## Results for crystals of space group Imma that contain copper: calculated mean nearest-neighbour distance, density of states near the Fermi level and lattice parameter b

This table reports calculated mean nearest-neighbour distance, density of states near the Fermi level and lattice parameter b for 8 crystals of space group Imma that contain copper. All values come from PBEsol calculations performed in the unnamed plane-wave code.

```
crystal  mean nearest-neighbour distance (Å)  DOS within 0.2 eV of the Fermi level (states/eV per atom)  b (Å)
NbCoCu                                  2.50                                                       1.29   4.84
TaCoCu                                  2.50                                                       1.20   4.83
TiCoCu                                  2.47                                                       1.02   4.79
TiAlCu                                  2.59                                                       0.83   5.07
YCu2                                    2.61                                                       0.62   6.72
TaAlCu                                  2.59                                                       0.52   5.03
AlCuMo                                  2.52                                                       0.46   4.98
AlCuW                                   2.53                                                       0.32   4.94
```

- The largest lattice parameter b in the table belongs to YCu2, with 6.72 Å. At the other end of the range lies TiCoCu, with 4.79 Å.
- In the majority of cases, the crystals of larger mean nearest-neighbour distance are also those of larger lattice parameter b.
- An exception is AlCuW. Its mean nearest-neighbour distance (2.53 Å) is larger than that of AlCuMo (2.52 Å), yet its lattice parameter b, 4.94 Å, is smaller than the 4.98 Å of AlCuMo.